Calculated maximum gap near the Fermi level and maximum atomic spin moment of point defects in crystals that contain nitrogen

The table below lists the maximum gap near the Fermi level and maximum atomic spin moment of 15 point defects in crystals that contain nitrogen, all of which were calculated with PBEsol in ABINIT.

```
crystal     crystal structure                                      defect  max. gap near the Fermi level (eV)  max. spin moment of an atom (μB)
ScAl2GaN4                P3m1                  Si-doped, cell of 32 atoms                                2.34                              0.09
Al2PN                     R3m                 P vacancy, cell of 27 atoms                                0.29                              0.11
Si3Ge3N8                   P3   N vacancy (site 3 of 8), cell of 27 atoms                                2.16                              0.11
YAl2N3                 Cmc2_1                                      25% Zn                                2.00                              0.13
Si2N2O                 Cmc2_1                  Sb-doped, cell of 30 atoms                                2.26                              0.21
Zr3Si3N8                   R3                Zr vacancy, cell of 27 atoms                                1.93                              0.28
GaAl3N4                 Pm-3m            N interstitial, cell of 33 atoms                                1.17                              0.29
Al3InN4                 P-43m                In vacancy, cell of 31 atoms                                1.61                              0.31
Sr2CN2Cl2                C2/m                                     12.5% S                                2.14                              0.31
Al5InN6                    Cm  Al vacancy (site 2 of 5), cell of 23 atoms                                1.44                              0.33
Ge2SiN4                 I-42d                Ge vacancy, cell of 27 atoms                                1.80                              0.33
Sc3AlIn3N7                 Cm  Sc vacancy (site 2 of 3), cell of 27 atoms                                1.70                              0.36
ZrHfN2F2                P-4m2                Hf vacancy, cell of 23 atoms                                2.03                              0.40
Si3N4                    P31c                   C-doped, cell of 28 atoms                                3.20                              0.53
Al3Ga2InN6               P3m1                  Fe-doped, cell of 36 atoms                                0.67                              3.70
```

Of all the crystals in the table, Fe-doped Al3Ga2InN6 has the largest maximum atomic spin moment at 3.70 μB, while Si-doped ScAl2GaN4 has the smallest maximum atomic spin moment at 0.09 μB. There is no clear link between the maximum gap near the Fermi level and the maximum atomic spin moment in the data collected here. A mean maximum atomic spin moment of 1.36 μB is found for the 3 crystals that contain gallium, against 0.28 μB for all the others.